## The density and volume per atom of crystals of space group Cmmm

The following data cover 10 crystals of space group Cmmm. Their density and volume per atom were calculated with PBEsol, using VASP. The column of mean atomic mass follows directly from each formula rather than from the calculations.

```
crystal     mean atomic mass (u)  density (g/cm³)  volume per atom (Å³)
Mg3CoF8                     23.7             3.56                  11.0
CrSnO4                      39.1             6.00                  10.8
ZrNi7Si8                    45.4             6.33                  11.9
BaCaZr2O6                   45.6             5.40                  14.0
MgBi2O6                     59.8             7.65                  13.0
Ti2NbCo9                    59.9             8.95                  11.1
Al4CoPtRu2                  70.5             9.03                  13.0
CsAsBr4                     87.9             3.69                  39.5
TiW3                       149.8            15.87                  15.7
InTl2I3                    150.7             7.13                  35.1
```

On the whole, a larger volume per atom goes with a higher mean atomic mass. One departure from the tendency involves BaCaZr2O6 and Ti2NbCo9. Although BaCaZr2O6 has the larger volume per atom of the two, at 14.0 Å³ against 11.1 Å³, its mean atomic mass of 45.6 u is lower than the 59.9 u of Ti2NbCo9. The largest volume per atom in the table belongs to CsAsBr4, at 39.5 Å³, and the smallest to CrSnO4, at 10.8 Å³.